This table summarises the density, formation energy and volume per atom of 9 crystals of 5 elements. The values are not measured but were calculated with PBEsol in VASP. The column of mean atomic mass is obtained from the formula of each crystal rather than from the calculations.

| crystal | density (g/cm³) | formation energy (eV/atom) | mean atomic mass (u) | volume per atom (Å³) |
|---|---|---|---|---|
| MnAlCdAgO4 (I-4) | 5.669 | -1.53 | 45.77 | 13.4 |
| Mn2AlInCd2Cu2 (P4mm) | 8.215 | 0.08 | 75.45 | 15.3 |
| TaNb3Ge4Sn2Sb2 (I4mm) | 9.119 | -0.33 | 102.59 | 18.7 |
| La2MnCoSiGe (Pmm2) | 6.949 | -0.59 | 82.07 | 19.6 |
| La2B4BrClO8 (P1) | 4.325 | -2.77 | 35.28 | 13.5 |
| Zr3Hf3S2N6O (Cm) | 8.178 | -1.89 | 64.89 | 13.2 |
| Fe2Co2Ni2PdPt (Pmmm) | 11.364 | -0.07 | 81.06 | 11.8 |
| V2FeCoNi6Pd6 (I-42m) | 10.138 | -0.08 | 75.46 | 12.4 |
| BaZrNbPbO6 (Pmmm) | 7.446 | -2.73 | 62.47 | 13.9 |

In general, the formation energy increases with the density, although the correspondence is not strict. Zr3Hf3S2N6O departs from this tendency. Its density is higher than that of La2MnCoSiGe (8.178 g/cm³ against 6.949 g/cm³), yet its formation energy is lower (-1.89 eV/atom against -0.59 eV/atom).

With a density of 8.215 g/cm³, Mn2AlInCd2Cu2 closely matches Zr3Hf3S2N6O (8.178 g/cm³), but the formation energy of Mn2AlInCd2Cu2, 0.08 eV/atom, is clearly distinct from the -1.89 eV/atom of Zr3Hf3S2N6O. Separating out the 4 crystals that contain oxygen gives a mean density of 6.405 g/cm³ for this group and 9.157 g/cm³ for the others. Of the crystals listed, Fe2Co2Ni2PdPt has the highest density, at 11.364 g/cm³, and La2B4BrClO8 the lowest density, at 4.325 g/cm³.